Below, band gap and lattice parameter a for 8 crystals with the zinc-blende structure. All of it was calculated in VASP 6.6.1 at the r2SCAN+D4 level.

| crystal | band gap (eV) | a (Å) |
|---|---|---|
| HgS | 0.00 | 5.91 |
| HgSe | 0.00 | 6.17 |
| GaBi | 0.00 | 6.32 |
| CdSe | 1.05 | 6.12 |
| InP | 1.10 | 5.89 |
| BeTe | 2.35 | 5.64 |
| ZnS | 2.77 | 5.37 |
| LiCl | 6.76 | 5.44 |

Band gap and lattice parameter a roughly move against each other: where the band gap is larger, the lattice parameter a is mostly smaller. Take CdSe and HgS: the band gap is larger for CdSe (1.05 eV against 0.00 eV), but the lattice parameter a is larger (6.12 Å against 5.91 Å).